**Calculated minimum direct gap and density of crystals of three elements**

We calculated the minimum direct gap and density of 15 crystals of three elements with r2SCAN. The calculations used the unnamed code. The table gives the results.

| crystal | minimum direct gap (eV) | density (g/cm³) |
|---|---|---|
| YAuS2 (P3m1) | 0.28 | 5.954 |
| Al5Sb3P2 (R3m) | 0.77 | 3.635 |
| Zr3HfSe8 (I-42m) | 1.05 | 6.177 |
| TiWO5 (I4mm) | 1.08 | 4.277 |
| AlGa5As6 (R3) | 1.09 | 5.013 |
| Cd6TeS5 (C2) | 1.29 | 4.965 |
| MoTeS (R3m) | 1.46 | 6.361 |
| Ga5InN6 (R3) | 1.78 | 6.309 |
| Zn4SeS3 (P-43m) | 2.40 | 4.460 |
| RbNbO3 (P4mm) | 3.11 | 4.637 |
| ScAlN2 (I-42d) | 3.16 | 3.370 |
| PbZrO3 (R3m) | 3.58 | 7.806 |
| NbAlO4 (Pnc2) | 3.76 | 5.044 |
| ZrHf3O8 (P-43m) | 4.93 | 9.509 |
| Sc2Si2O7 (P2_1/m) | 5.14 | 3.477 |

For minimum direct gap, Sc2Si2O7 stands at the top with 5.14 eV. YAuS2 stands at the bottom with 0.28 eV. Here, knowing the density says little about the minimum direct gap. With similar densities of 4.965 g/cm³ and 5.044 g/cm³, Cd6TeS5 and NbAlO4 still differ in minimum direct gap, at 1.29 eV and 3.76 eV.